The basal-plane thermal expansion coefficient at 300 K and elastic constant C44 of crystals that contain lead

The values in the table were not taken from experiment but calculated with PET-OMAD-S in UPET: they gave the basal-plane thermal expansion coefficient at 300 K and elastic constant C44 of 6 crystals that contain lead.

```json
[
  {"crystal": "CdPb2SeS2", "structure": "P-3m1", "basal-plane thermal expansion coefficient at 300 K (×10⁻⁶/K)": -2.96, "C44 (GPa)": 32.47},
  {"crystal": "Ni3Pb2Se2", "structure": "R-3m", "basal-plane thermal expansion coefficient at 300 K (×10⁻⁶/K)": 29.10, "C44 (GPa)": 33.55},
  {"crystal": "MgPb2Se3", "structure": "P-3m1", "basal-plane thermal expansion coefficient at 300 K (×10⁻⁶/K)": 58.10, "C44 (GPa)": 39.11},
  {"crystal": "Pb3Te2S", "structure": "P-3m1", "basal-plane thermal expansion coefficient at 300 K (×10⁻⁶/K)": -23.63, "C44 (GPa)": 39.60},
  {"crystal": "SnPb2Se3", "structure": "P-3m1", "basal-plane thermal expansion coefficient at 300 K (×10⁻⁶/K)": 25.76, "C44 (GPa)": 41.66},
  {"crystal": "SnPbTe2", "structure": "R-3m", "basal-plane thermal expansion coefficient at 300 K (×10⁻⁶/K)": -1.33, "C44 (GPa)": 42.82}
]
```

In this table, the elastic constant C44 and the basal-plane thermal expansion coefficient at 300 K showed no clear relation to each other. Of all entries, SnPbTe2 had the highest elastic constant C44 (42.82 GPa) and CdPb2SeS2 the lowest elastic constant C44 (32.47 GPa).